## Density of states near the Fermi level and maximum atomic spin moment in a set of point defects in crystals that contain vanadium

Here we have 10 point defects in crystals that contain vanadium, and for each of them the density of states near the Fermi level and maximum atomic spin moment as calculated with PBE. The calculations were run in CP2K 2026.2. The structures used here were not relaxed with the same method. They had been relaxed earlier with PBE+D3(BJ).

| crystal | crystal structure | defect | DOS within 0.4 eV of the Fermi level (states/eV per atom) | max. spin moment of an atom (μB) |
|---|---|---|---|---|
| VWMo2Se8 | P-6m2 | Se vacancy (site 2 of 4), cell of 35 atoms | 0.20 | 0.336 |
| VWSe2S2 | P-6m2 | Bi-doped, cell of 24 atoms | 0.36 | 0.422 |
| VWS4 | P-6m2 | 25% As | 0.41 | 0.562 |
| VReS4 | P-6m2 | 25% Sb | 0.40 | 0.626 |
| VWO4 | P-6m2 | As-doped, cell of 24 atoms | 0.35 | 0.653 |
| VWSeS3 | P3m1 | S-on-W antisite, cell of 24 atoms | 0.45 | 0.917 |
| NbVW2S8 | Pmm2 | S vacancy (site 3 of 4), cell of 23 atoms | 0.36 | 0.985 |
| VMoS4 | P-6m2 | Nb-doped, cell of 24 atoms | 0.39 | 0.986 |
| TaVSe4 | P-6m2 | Ta vacancy, cell of 23 atoms | 0.49 | 1.161 |
| NbVSe4 | P-6m2 | Ge-doped, cell of 24 atoms | 0.55 | 1.164 |

No crystal in the table exceeds Ge-doped NbVSe4 in maximum atomic spin moment, which reaches 1.164 μB there, and none falls below the Se vacancy in VWMo2Se8, at 0.336 μB. On the whole, crystals with a larger maximum atomic spin moment also have a higher density of states near the Fermi level, though the pattern is not without exceptions. The tendency does not always hold. For the S vacancy in NbVW2S8 the maximum atomic spin moment is 0.985 μB, for VWS4 with 25% As it is 0.562 μB. The density of states near the Fermi level of the S vacancy in NbVW2S8 is 0.36 states/eV per atom, which is lower than the 0.41 states/eV per atom of VWS4 with 25% As.